Table of density, lattice parameter a and minimum direct gap: crystals of space group P4/nmm

Using SIESTA 5.4.2, the density, lattice parameter a and minimum direct gap of 9 crystals of space group P4/nmm were calculated with PBE+D3. The results are set out in the table below.

```
crystal  density (g/cm³)  a (Å)  minimum direct gap (eV)
Ag2BrCl              6.1  4.005                    2.318
NaZnP                3.6  4.009                    1.206
LaClO                5.4  4.109                    4.038
LaIO                 5.9  4.152                    3.196
Ag2IBr               6.7  4.224                    2.619
BaClF                4.6  4.356                    5.869
BaBrF                5.2  4.449                    5.210
BaSnF4               5.1  4.455                    3.586
BaIF                 5.5  4.571                    4.213
```

- Of all the crystals listed, BaIF has the largest lattice parameter a (4.571 Å) and Ag2BrCl the smallest (4.005 Å).
- Crystals with a larger minimum direct gap mostly have a larger lattice parameter a as well.
- An exception is LaClO: its minimum direct gap is larger than that of Ag2IBr (4.038 eV against 2.619 eV), yet its lattice parameter a is smaller (4.109 Å against 4.224 Å).
- Along BaClF 4.356 Å, BaBrF 4.449 Å, BaIF 4.571 Å, where one element moves down its group while the rest stay the same, the lattice parameter a increases step by step.
- Dividing the table into the 4 crystals that contain fluorine and those that do not gives mean lattice parameter a values of 4.458 Å and 4.100 Å respectively.